Calculations with r2SCAN in GPAW supplied the work function and density of states near the Fermi level of the 10 films that contain tantalum shown in the table. Before these calculations, the structures had been relaxed using PBE.

\begin{tabular}{lrrrr}
\hline
crystal & crystal structure & film & work function (eV) & DOS within 0.2 eV of the Fermi level (states/eV per atom) \\
\hline
Sr2LaTaAs4(100) & C2/m & 7.1 Å & 1.9 & 0.5 \\
HfTa2C3(10-10) & P-3m1 & 11.1 Å & 4.5 & 0.3 \\
TaVO4(100) & Cmmm & 13.2 Å & 4.6 & 0.3 \\
TaP(11-20) & WC type & 11.6 Å & 4.2 & 0.4 \\
TaSiGe(0001) & P3\_212 & 13.4 Å & 4.4 & 0.6 \\
TaVP2(010) & Imm2 & 8.2 Å & 4.9 & 0.6 \\
Ta2N(10-10) & CdI2 type & 10.8 Å & 4.1 & 0.6 \\
TaSi2(0001) & P6\_222 & 11.0 Å & 4.2 & 0.7 \\
Ta2Nb3B5(001) & – & 8 Å, Ta at the surface & 3.6 & 0.2 \\
TaN(10-10) & P-62m & 10.6 Å & 3.7 & 0.4 \\
\hline
\end{tabular}

The table shows no clear relation between the density of states near the Fermi level and the work function. Of all entries, the highest density of states near the Fermi level belongs to TaSi2(0001) (0.7 states/eV per atom) and the lowest density of states near the Fermi level to Ta2Nb3B5(001) (0.2 states/eV per atom).